Crystals of space group Pm-3: longitudinal speed of sound and formation energy

Here we compare 11 crystals of space group Pm-3. We calculate their longitudinal speed of sound and formation energy with SevenNet-l3i5, using SevenNet.

```
crystal  longitudinal speed of sound (km/s)  formation energy (eV/atom)
Cr6FeNi                               6.519                     -0.0041
V6AlP                                 6.452                     -0.3893
Nb6InSn                               5.025                     -0.0858
Ta6SnSb                               4.165                     -0.0788
AlInMo6                               6.113                     -0.0911
Nb6InPt                               4.868                     -0.1901
V6FePt                                5.738                     -0.2945
V6AlIn                                5.287                     -0.0075
Ta6AlSi                               4.402                     -0.1993
FeNiW6                                4.552                      0.1587
V6InSn                                5.254                      0.0380
```

We see no clear link between the longitudinal speed of sound and the formation energy here. The formation energy ranges from -0.3893 eV/atom for V6AlP to 0.1587 eV/atom for FeNiW6.